For this part of the report, 10 crystals that contain sodium were calculated with r2SCAN in VASP, and their net spin moment per atom and band gap on the k-point mesh are given in the table. The atomic positions and cell shapes came from an earlier relaxation with PBE+U. Gaps under 0.1 eV are given as zero. The mean atomic mass in the table was not a result of the calculations but followed directly from the formula of each crystal.

| crystal | structure | net moment per atom (μB) | mean atomic mass (u) | gap on the k-point mesh (eV) |
|---|---|---|---|---|
| NaV2F7 | Cmmm | 0.000 | 25.79 | 1.54 |
| BaNa2V2O7 | Cmcm | 0.000 | 33.10 | 0.35 |
| NaCa2Co3O6 | Fmmm | 0.000 | 31.33 | 0.72 |
| KNaNiF5 | C2/m | 0.000 | 26.97 | 1.12 |
| RbNaNiO2 | C2/m | 0.000 | 39.83 | 0.83 |
| NaTi4Co3O12 | Immm | 0.104 | 29.16 | 0.00 |
| Na2CoSn2O6 | Fdd2 | 0.273 | 39.85 | 0.00 |
| Na2CrCuF6 | Pnnm | 0.300 | 27.55 | 1.33 |
| Na3FeP2O8 | C2/c | 0.357 | 22.48 | 1.89 |
| NaFeAgO2 | Cmc2_1 | 0.800 | 43.74 | 0.00 |

The band gap on the k-point mesh and the net spin moment per atom did not appear to be related in any clear way.